Listed below are 15 point defects in crystals that contain barium. For each, the defect formation energy and gap between filled and empty levels were obtained by calculation with r2SCAN in VASP.

```
crystal      crystal structure                                      defect  defect formation energy (eV)  gap between filled and empty levels (eV)
Ba3CaCl4F4                I4mm  Ba vacancy (site 1 of 2), cell of 23 atoms                        10.206                                     2.571
Ba3MgTaNbO9               P3m1           Ba interstitial, cell of 31 atoms                         8.455                                     0.200
Ba2TaBiO6                  R-3         Bi-on-Ta antisite, cell of 40 atoms                         7.713                                     0.303
Ba3Zr2O7                I4/mmm   O vacancy (site 3 of 3), cell of 23 atoms                         6.638                                     0.000
Ba2CuO2F                  R-3m                 O vacancy, cell of 41 atoms                         5.173                                     1.417
Ba3HfSn2O9              P4/mmm   O vacancy (site 4 of 4), cell of 29 atoms                         4.744                                     0.089
Ba3P4                     Fdd2           Ba interstitial, cell of 29 atoms                         4.129                                     0.499
BaSi2                   P4_332                Ba vacancy, cell of 47 atoms                         3.121                                     0.000
BaAg2O2               I4_1/amd           Ag interstitial, cell of 31 atoms                         2.409                                     0.000
BaSr3F8                  Pm-3m            H interstitial, cell of 25 atoms                         2.300                                     3.866
BaO                  NiAs type                 O vacancy, cell of 35 atoms                         0.660                                     0.432
BaAgBi                P6_3/mmc                Ag vacancy, cell of 23 atoms                         0.408                                     0.000
Ba2GaSnP                P2_1/m            H interstitial, cell of 31 atoms                         0.314                                     0.000
BaSrZrGeO6               F-43m         Sr-on-Ba antisite, cell of 40 atoms                        -0.220                                     4.689
Ba2NbGaO6               P4/mmm         Nb-on-Ga antisite, cell of 40 atoms                        -2.674                                     0.000
```

Of all crystals listed, the Ba vacancy in Ba3CaCl4F4 has the highest defect formation energy (10.206 eV) and the Nb-on-Ga antisite in Ba2NbGaO6 the lowest (-2.674 eV). Within this table, the gap between filled and empty levels and the defect formation energy show no clear relation.

The defects are neutral, and their energies refer to atoms exchanged with the pure elements.